Crystals of space group I4mm, bulk modulus, elastic constant C13 and elastic constant C33

For each of 15 crystals of space group I4mm, the table gives bulk modulus, elastic constant C13 and elastic constant C33. These are PET-OMat-S results obtained with UPET 0.3.1.

| crystal | bulk modulus (GPa) | C13 (GPa) | C33 (GPa) |
|---|---|---|---|
| SrZn3Ga | 46 | 42.19 | 60.0 |
| SrPtSn3 | 62 | 49.99 | 86.0 |
| BaNi2AsP | 68 | 56.72 | 88.6 |
| ZrHfGa6 | 93 | 60.15 | 160.4 |
| NaRhGe3 | 70 | 69.39 | 109.3 |
| Cu2AgAuSn2 | 80 | 71.49 | 128.8 |
| HfTiCu2Ge2 | 132 | 80.49 | 239.3 |
| HfW2Si3Ge3 | 161 | 83.66 | 338.3 |
| VW2Si5Ge | 189 | 94.03 | 391.1 |
| TiNbCu3 | 145 | 124.11 | 198.6 |
| WMoN2 | 227 | 130.38 | 235.3 |
| MnAlMo | 193 | 137.24 | 273.2 |
| ZrTi3NbN5 | 267 | 156.25 | 470.7 |
| FeNi3Pt | 197 | 164.43 | 244.9 |
| FeCoPt | 182 | 184.73 | 202.4 |

As a tendency, elastic constant C13 is higher in crystals whose bulk modulus is higher. The tendency does not hold for WMoN2 and FeCoPt. Although the bulk modulus of WMoN2 (227 GPa) is higher than that of FeCoPt (182 GPa), its elastic constant C13 (130.38 GPa) is lower than that of FeCoPt (184.73 GPa).